**Calculated band gap and volume per atom of crystals that contain lead**

Using rVV10 in the unnamed code, we obtained the band gap and volume per atom of 7 crystals that contain lead. The table shows them. The mean atomic mass follows directly from the composition. It is not computed.

<table>
<tr><th>crystal</th><th>mean atomic mass (u)</th><th>band gap (eV)</th><th>volume per atom (Å³)</th></tr>
<tr><td>PbZrO3 (P4mm)</td><td>69</td><td>2.2</td><td>15.01</td></tr>
<tr><td>PbI2 (P6_3mc)</td><td>154</td><td>2.0</td><td>42.81</td></tr>
<tr><td>PbO (Pmn2_1)</td><td>112</td><td>1.6</td><td>19.50</td></tr>
<tr><td>Ge2SnPbS4 (Pm)</td><td>75</td><td>1.1</td><td>24.18</td></tr>
<tr><td>GePbSe2 (Pmn2_1)</td><td>109</td><td>0.4</td><td>27.86</td></tr>
<tr><td>SnPbTeSe2 (R3m)</td><td>122</td><td>0.0</td><td>30.28</td></tr>
<tr><td>Si4Ge5Pb2C (P3m1)</td><td>75</td><td>0.0</td><td>22.78</td></tr>
</table>

Crystals with a larger volume per atom tend to have a higher mean atomic mass. An exception is Ge2SnPbS4. Its volume per atom of 24.18 Å³ is larger than the 19.50 Å³ of PbO. Its mean atomic mass of 75 u is lower than the 112 u of PbO.